Crystals that contain phosphorus and their calculated band gaps

For 7 crystals that contain phosphorus, the table gives the band gaps. These are calculated values, obtained with r2SCAN in GPAW 26.7.0. We did not relax the structures with the same method: that step had already been done with PBEsol. We include the mean atomic mass for reference. It comes from the chemical formula, not from the calculations.

| crystal | band gap (eV) | mean atomic mass (u) |
|---|---|---|
| K2TaPO6 (Fm-3m) | 3.331 | 39 |
| TaPF (Cmmm) | 0.000 | 77 |
| Al2GaAs2P (Imm2) | 1.794 | 51 |
| AlB2PN2 (I-4m2) | 1.262 | 18 |
| TaP (WC type) | 0.000 | 106 |
| GaSb2P3 (Imm2) | 0.000 | 68 |
| AlGa7P8 (P3m1) | 1.777 | 48 |

The band gap and the mean atomic mass tend to move in opposite directions: crystals with a larger band gap usually have a lower mean atomic mass. Al2GaAs2P and AlB2PN2 go against this. Although Al2GaAs2P has the larger band gap of the two (1.794 eV and 1.262 eV), its mean atomic mass of 51 u is higher than the 18 u of AlB2PN2.